Table of distance to the site's neighbours and maximum atomic spin moment across point defects in crystals that contain barium

The following table gives calculated distance to the site's neighbours and maximum atomic spin moment for 7 point defects in crystals that contain barium. The calculations used HSE06 and were carried out in the unnamed code.

```json
[
  {"crystal": "BaAl2Se2S2", "crystal structure": "Cccm", "defect": "6.25% As", "mean distance to neighbours (Å)": 2.4604, "max. spin moment of an atom (μB)": 0.4},
  {"crystal": "BaSi2", "crystal structure": "Pnma", "defect": "6.25% Cl", "mean distance to neighbours (Å)": 3.1463, "max. spin moment of an atom (μB)": 0.1},
  {"crystal": "Ba2ZrO4", "crystal structure": "I4/mmm", "defect": "As-doped, cell of 35 atoms", "mean distance to neighbours (Å)": 2.5926, "max. spin moment of an atom (μB)": 0.5},
  {"crystal": "BaZrO3", "crystal structure": "cubic perovskite", "defect": "4.17% P", "mean distance to neighbours (Å)": 2.4379, "max. spin moment of an atom (μB)": 0.5},
  {"crystal": "BaNiO2", "crystal structure": "Cmcm", "defect": "12.5% Al", "mean distance to neighbours (Å)": 1.8367, "max. spin moment of an atom (μB)": 0.6},
  {"crystal": "BaO", "crystal structure": "NiAs type", "defect": "Rb-doped, cell of 36 atoms", "mean distance to neighbours (Å)": 2.9191, "max. spin moment of an atom (μB)": 0.1},
  {"crystal": "BaNi2As2O8", "crystal structure": "R-3", "defect": "P-doped, cell of 52 atoms", "mean distance to neighbours (Å)": 1.5468, "max. spin moment of an atom (μB)": 1.8}
]
```

In most rows, a larger distance to the site's neighbours is paired with a smaller maximum atomic spin moment. Treat this as a tendency, not a rule. A counterexample: As-doped Ba2ZrO4 (distance to the site's neighbours 2.5926 Å, maximum atomic spin moment 0.5 μB) and BaAl2Se2S2 with 6.25% As (distance to the site's neighbours 2.4604 Å, maximum atomic spin moment 0.4 μB). The distance to the site's neighbours of As-doped Ba2ZrO4 is larger, yet its maximum atomic spin moment is larger.